# Effective electron mass and minimum direct gap in a set of crystals of space group C2/m

Using VASP with optB88-vdW, the effective electron mass and minimum direct gap of 9 crystals of space group C2/m were calculated, and they are listed in the following table. All structures used here had first been relaxed with PBEsol.

```
crystal    electron mass (mₑ)  minimum direct gap (eV)
ScGaO3                   1.19                      4.1
Hf3SiO8                  0.71                      2.8
Sr2ZrHfO6                0.63                      4.0
LuAl2GaO6                0.39                      3.8
Lu2Sn2O7                 0.39                      2.7
Al2O3                    0.39                      5.0
Sc3Al2N5                 0.33                      1.5
Lu2Pb2O7                 0.31                      1.2
SiSn3O8                  0.23                      1.5
```

Among these crystals, the minimum direct gap is largest for Al2O3 (5.0 eV) and smallest for Lu2Pb2O7 (1.2 eV). The minimum direct gap and the effective electron mass tend to rise together: a larger minimum direct gap usually goes with a larger effective electron mass. An exception is Al2O3, whose minimum direct gap of 5.0 eV is larger than that of Hf3SiO8 (2.8 eV), while its effective electron mass, 0.39 mₑ, is smaller than that of Hf3SiO8, 0.71 mₑ.